### Results for films with (100) faces: surface energy and mean nearest-neighbour distance

For 10 films with (100) faces, the surface energy and mean nearest-neighbour distance were calculated with r2SCAN, using VASP 6.6.1, and are summarised in the table.

```
crystal,crystal structure,film,surface energy (J/m²),mean nearest-neighbour distance (Å)
MoAs2(100),C2/m,15.8 Å,1.185,2.55
SiO2(100),I4_1/amd,7.0 Å,1.383,1.69
AlAg3(100),Pmmn,4.6 Å,0.898,2.78
Sc2AlIn2N5(100),C2/m,9.1 Å,2.752,2.12
BaPtSi3(100),I4mm,8.8 Å,0.860,2.61
ZrO2(100),P4_2/nmc,7.2 Å,1.201,2.02
CuAg2Sn(100),Pmmn,6.9 Å,0.765,2.83
NiRuSi2(100),P2_1,9.2 Å,1.976,2.35
RuO2(100),rutile,11.2 Å,1.754,1.92
YCuAs2(100),P4/nmm,5.8 Å,1.302,2.61
```

The surface energy and the mean nearest-neighbour distance tend to move in opposite directions, a higher surface energy usually being accompanied by a smaller mean nearest-neighbour distance. The tendency does not hold for Sc2AlIn2N5(100) compared with SiO2(100). With surface energy values of 2.752 J/m² and 1.383 J/m², their mean nearest-neighbour distances are 2.12 Å and 1.69 Å, so the mean nearest-neighbour distance of Sc2AlIn2N5(100) is larger. Of the crystals listed, Sc2AlIn2N5(100) has the highest surface energy, at 2.752 J/m², and CuAg2Sn(100) the lowest, at 0.765 J/m².